**Crystals that contain gold: calculated volume per atom and density of states near the Fermi level**

Here are the volume per atom and density of states near the Fermi level I calculated for 10 crystals that contain gold, using r2SCAN+D3(BJ) as implemented in the unnamed code.

| crystal | structure | volume per atom (Å³) | DOS within 0.2 eV of the Fermi level (states/eV per atom) |
|---|---|---|---|
| K3Au3Bi2 | P-6m2 | 28.90 | 0.29 |
| In2AuSn2 | C222 | 24.53 | 0.34 |
| InAu3Sb2 | I4/mmm | 22.67 | 0.39 |
| LiCdAuSn | F-43m | 18.74 | 0.22 |
| LiAgAuSn | F-43m | 17.56 | 0.22 |
| InCuAu2 | P-6m2 | 17.14 | 0.24 |
| LiZnAuSn | F-43m | 17.03 | 0.21 |
| Ag3Au | I4/mmm | 16.93 | 0.26 |
| AuPt3 | I4/mmm | 15.56 | 1.30 |
| Cu3Au | I4/mmm | 12.76 | 0.27 |

In this set of crystals, knowing the density of states near the Fermi level tells you little about the volume per atom. No crystal in the table has a density of states near the Fermi level above that of AuPt3, which is 1.30 states/eV per atom, or below that of LiZnAuSn, which is 0.21 states/eV per atom.